Calculated change in volume per atom and distance to the site's neighbours are given here for 19 tungsten-doped crystals. The method is PBEsol, and the program is the unnamed code.

```
crystal	crystal structure	defect	change in volume (%)	mean distance to neighbours (Å)
CoSi	P2_13	W-doped, cell of 32 atoms	3.1	2.600
ZnS	P6_3mc	W-doped, cell of 32 atoms	0.6	2.305
TaN	WC type	W-doped, −2.4% biaxial strain in the (0001) plane, cell of 36 atoms	-0.2	2.175
Ni	fcc	W-doped, cell of 27 atoms	1.6	2.471
HfTi3Si4	Pm	W-doped, cell of 32 atoms	-1.5	2.619
HfO2	P4_2/nmc	W-doped, cell of 48 atoms	-0.7	2.021
Hf2Ti2NbN5	R3m	W-doped, cell of 40 atoms	-0.3	2.193
CdS	wurtzite	W-doped, cell of 36 atoms	-0.4	2.305
ZrN	rock salt	W-doped, cell of 32 atoms	-1.2	2.251
Cu2ZnSnS4	I-42m	W-doped, cell of 32 atoms	2.8	2.271
Ti2MoSi2	P4/mbm	W-doped, cell of 30 atoms	-0.1	2.555
TaNbP2	Cm	W-doped, cell of 36 atoms	-0.6	2.491
Zr2HfTiN4	P2/m	W-doped, cell of 32 atoms	-1.3	2.226
Mg3Nb6O11	P-3m1	W-doped, cell of 40 atoms	-0.5	2.089
ZrB2	P6/mmm	W-doped, cell of 24 atoms	-2.3	2.481
GaSb	zinc blende	W-doped, cell of 32 atoms	0.1	2.609
TaNb2Co3	P4/mmm	W-doped, cell of 24 atoms	-0.6	2.599
Na2MoO4	spinel	W-doped, cell of 28 atoms	0.2	1.787
NbN	WC type	W-doped, cell of 36 atoms	-0.4	2.181
```

- No clear link between the distance to the site's neighbours and the change in volume per atom appears in these data.
- In the table, 3 crystals contain zirconium. Their mean change in volume per atom is -1.6 %, against 0.2 % for the rest.
- At 3.1 %, W-doped CoSi has the largest change in volume per atom in the table. At the other end stands W-doped ZrB2, with -2.3 %.
- Compare W-doped ZrN and W-doped Cu2ZnSnS4. Their distance to the site's neighbours is almost equal: 2.251 Å and 2.271 Å. Their change in volume per atom is not: -1.2 % and 2.8 %.